# Calculated maximum shift of a host atom, defect formation energy and outward shift of the neighbours for point defects in crystals that contain aluminium

This memo covers 9 point defects in crystals that contain aluminium. For each one the table gives maximum shift of a host atom, defect formation energy and outward shift of the neighbours, as calculated with MACE-MPA-0 in MACE 0.3.16.

```
crystal     crystal structure                                                                                                defect  max. shift of a host atom (Å)  defect formation energy (eV)  mean outward shift of neighbours (Å)
GaAlN2                   P3m1                                                            Al vacancy (site 3 of 3), cell of 47 atoms                          0.327                          8.51                                   0.2
Al3Sb2As                 Imm2                                           Sb-on-Al antisite (next to 1 As and 3 Sb), cell of 30 atoms                          0.280                          1.29                                   0.2
MgAl2Cu                  Cmcm                                                                   Mg-on-Cu antisite, cell of 32 atoms                          0.192                          1.81                                   0.1
AlGa5As3P3                 Cm                                                      As-on-P antisite (site 1 of 3), cell of 36 atoms                          0.084                          0.15                                   0.1
AlGaPN                   P3m1  Ga-on-P antisite (next to 3 Al and 1 Ga), +0.8% biaxial strain in the (0001) plane, cell of 32 atoms                          0.125                          2.55                                   0.1
AlGa5As6                 P3m1                                                     As-on-Ga antisite (site 4 of 5), cell of 36 atoms                          0.066                          1.58                                   0.1
CeAl2             cubic Laves                                                                          Al vacancy, cell of 23 atoms                          0.035                          1.12                                   0.0
CrAl                   P4/nmm                                                                          Al vacancy, cell of 31 atoms                          0.121                          1.63                                   0.0
Al3As2P                    Cc                                                            As vacancy (site 1 of 2), cell of 35 atoms                          0.422                          3.47                                  -0.3
```

Sorting by maximum shift of a host atom mostly sorts by defect formation energy as well: crystals with a larger maximum shift of a host atom generally show a higher defect formation energy. Compare the Sb-on-Al antisite in Al3Sb2As with the Ga-on-P antisite in AlGaPN: the Sb-on-Al antisite in Al3Sb2As has the larger maximum shift of a host atom, 0.280 Å against 0.125 Å, and still its defect formation energy is lower, 1.29 eV against 2.55 eV. The highest defect formation energy in the table belongs to the Al vacancy in GaAlN2, at 8.51 eV, and the lowest to the As-on-P antisite in AlGa5As3P3, at 0.15 eV. The defects are neutral, and their energies are for atoms exchanged with the pure elements.